# How crystals that contain sulfur compare in band gaps

For 11 crystals that contain sulfur, we calculated the band gaps. The calculations used MS2 and were carried out in VASP. The crystal structures were relaxed beforehand with r2SCAN+rVV10. The mean atomic mass comes from the formula alone, not from the calculations.

| crystal | structure | mean atomic mass (u) | band gap (eV) |
|---|---|---|---|
| GeSnSeS | P2_1/m | 76 | 0.893 |
| GeSb2S4 | I-4m2 | 63 | 0.000 |
| Ge2SnSb2S6 | R3m | 64 | 0.000 |
| Pb4Se3S | Pmm2 | 137 | 0.409 |
| Pb4Se3S | P4/mmm | 137 | 0.369 |
| WMo3Te6S2 | Imm2 | 108 | 0.586 |
| GeSb2S4 | R3m | 63 | 0.195 |
| GeSb2S4 | R-3m | 63 | 0.000 |
| CrSBr | Pmmn | 55 | 1.397 |
| SnSeS | Pm | 77 | 1.061 |
| PtSeS | P3m1 | 102 | 0.363 |

Crystals that contain antimony number 4 here. They have a mean band gap of 0.049 eV, while the others have one of 0.725 eV. Knowing the mean atomic mass of a crystal here says little about its band gap.